# Reading a table of crystals that contain rhenium: Poisson's ratio and Young's modulus

Consider the following 16 crystals that contain rhenium. Their Poisson's ratio and Young's modulus were calculated using SevenNet at the SevenNet-l3i5 level, and the results are given in the table. We cannot tell from such calculations whether every crystal here can be made, and some are known only on paper.

| crystal | structure | Poisson's ratio | Young's modulus (GPa) |
|---|---|---|---|
| ReMoO6 | P4/nmm | 0.27 | 183.2 |
| ReW3O12 | P4/mmm | 0.28 | 293.2 |
| BaSrLiReO6 | F-43m | 0.29 | 110.2 |
| AlRe2B2 | Cmmm | 0.32 | 193.8 |
| TaReSi2Pb2 | C2/m | 0.36 | 110.6 |
| AlCoNiRe | P4mm | 0.38 | 202.1 |
| Re2W3 | R-3m | 0.38 | 246.5 |
| Ru5Re | P-62m | 0.38 | 253.8 |
| Ru2Re | Cmcm | 0.38 | 263.1 |
| LuRe2SiC | Cmcm | 0.40 | 127.7 |
| MnIn4Ni8Re3 | Pm-3m | 0.40 | 90.8 |
| Mn3In4Ni8Re | Pm-3m | 0.42 | 69.3 |
| Sr2CdReO6 | Fm-3m | 0.43 | 50.0 |
| ZrHf3V2Re6 | P3m1 | 0.48 | 29.7 |
| ZrHfVRe3 | P6_3mc | 0.48 | 29.5 |
| Hf2VRe3 | P6_3/mmc | 0.48 | 28.6 |

Looking down the Young's modulus column, the values run from 28.6 GPa for Hf2VRe3 up to 293.2 GPa for ReW3O12. Crystals with a higher Young's modulus tend, on the whole, to have a lower Poisson's ratio.

Compare Ru2Re with ReMoO6. The Young's modulus of Ru2Re is higher (263.1 GPa against 183.2 GPa), while its Poisson's ratio is higher (0.38 against 0.27). Comparing AlCoNiRe with BaSrLiReO6 gives another exception. Although AlCoNiRe has the higher Young's modulus, at 202.1 GPa against 110.2 GPa, its Poisson's ratio of 0.38 is higher than the 0.29 found for BaSrLiReO6. Of the crystals listed, 3 contain hafnium. Their mean Young's modulus is 29.3 GPa, against 168.8 GPa for the others.